## Calculated longitudinal speed of sound, density, bulk modulus and elastic constant C11 for crystals that contain indium

Using UPET 0.3.1 with PET-OMat-S, the longitudinal speed of sound, density, bulk modulus and elastic constant C11 were calculated for 12 crystals that contain indium. The table shows the results.

```
crystal,structure,longitudinal speed of sound (km/s),density (g/cm³),bulk modulus (GPa),C11 (GPa)
In3P2N,P3m1,4.671,5.10,68.65,112.5
In4As3P,P3m1,4.054,5.14,49.60,86.4
La2In8Co,P4/mmm,3.603,7.49,56.35,97.4
In7As6P,R3,4.030,5.22,49.18,90.4
Ga2InN3,P3m1,6.402,6.23,144.03,267.1
InNi2Cu,P-6m2,4.654,7.92,116.17,175.1
ScAl2InN4,P4/mmm,8.559,5.28,204.01,418.2
YSc3InN5,R3m,7.773,5.45,178.05,348.3
In2SeN,R-3m,4.373,7.16,86.67,134.5
TmInFe2,Heusler,3.089,9.54,54.12,65.3
Ga5In3N8,P3m1,6.304,6.26,142.35,252.0
AlInCoCu,P4mm,4.808,7.65,112.84,153.6
```

A higher bulk modulus mostly goes with a higher elastic constant C11 in this table. Compare TmInFe2 with In7As6P. The bulk modulus of TmInFe2 is higher (54.12 GPa against 49.18 GPa), while its elastic constant C11 is lower (65.3 GPa against 90.4 GPa).